This table gathers calculated values of band gaps for 9 crystals that contain sulfur. The calculations used HSEsol and were run in VASP. The crystal structures were relaxed beforehand with PBE+D3(BJ). We list the mean atomic mass for reference. It follows from the formula.

| crystal | mean atomic mass (u) | band gap (eV) |
|---|---|---|
| WMoSeS3 (Pm) | 75.82 | 1.32 |
| In4Te2SeS (P3m1) | 103.19 | 0.70 |
| W3MoSe4S4 (Pm) | 90.97 | 1.28 |
| SiSeS (P3m1) | 46.37 | 1.30 |
| GaInS2 (P-6m2) | 62.17 | 1.76 |
| Al3GaTe2SeS (P3m1) | 64.61 | 1.27 |
| WSeS (P-3m1) | 98.29 | 1.19 |
| In2S3 (R-3m) | 65.16 | 1.17 |
| SiGeS4 (P-4m2) | 38.16 | 2.38 |

The band gap is largest for SiGeS4 (2.38 eV) and smallest for In4Te2SeS (0.70 eV). Crystals with a higher mean atomic mass tend to have a smaller band gap. Compare WMoSeS3 and Al3GaTe2SeS: the mean atomic mass is higher for WMoSeS3 (75.82 u against 64.61 u), while the band gap of WMoSeS3 is larger (1.32 eV against 1.27 eV).